**The defect formation energy and outward shift of the neighbours of point defects in crystals that contain magnesium**

Below are calculated defect formation energy and outward shift of the neighbours for 6 point defects in crystals that contain magnesium. The calculations used r2SCAN and ran in VASP.

\begin{tabular}{lrrrr}
\hline
crystal & crystal structure & defect & defect formation energy (eV) & mean outward shift of neighbours (Å) \\
\hline
MgZn5O6 & P3m1 & Zn vacancy (site 5 of 5), cell of 35 atoms & 6.141 & 0.290 \\
MgSnS2 & Pmmm & S vacancy (next to 6 Mg), cell of 23 atoms & 4.212 & 0.233 \\
MgRuN2 & R3m & Mg vacancy, cell of 27 atoms & 3.456 & 0.034 \\
MgPd & CsCl type & Pd vacancy, cell of 31 atoms & 0.076 & -0.034 \\
Mg4PbAs2P2 & P4/mmm & Mg-on-Pb antisite, cell of 36 atoms & -0.376 & -0.038 \\
Mg2SnS3 & Immm & S vacancy (site 2 of 2), cell of 29 atoms & 3.347 & -0.079 \\
\hline
\end{tabular}

There is a clear trend. A higher defect formation energy tends to come with a larger outward shift of the neighbours. A few crystals may break it. The S vacancy in Mg2SnS3 and the Pd vacancy in MgPd go against the trend. The defect formation energy is 3.347 eV for the S vacancy in Mg2SnS3 and 0.076 eV for the Pd vacancy in MgPd. But the outward shift of the neighbours is -0.079 Å for the S vacancy in Mg2SnS3 and -0.034 Å for the Pd vacancy in MgPd, so it is smaller for the S vacancy in Mg2SnS3. The defects are neutral. Their energies are for atoms exchanged with the pure elements.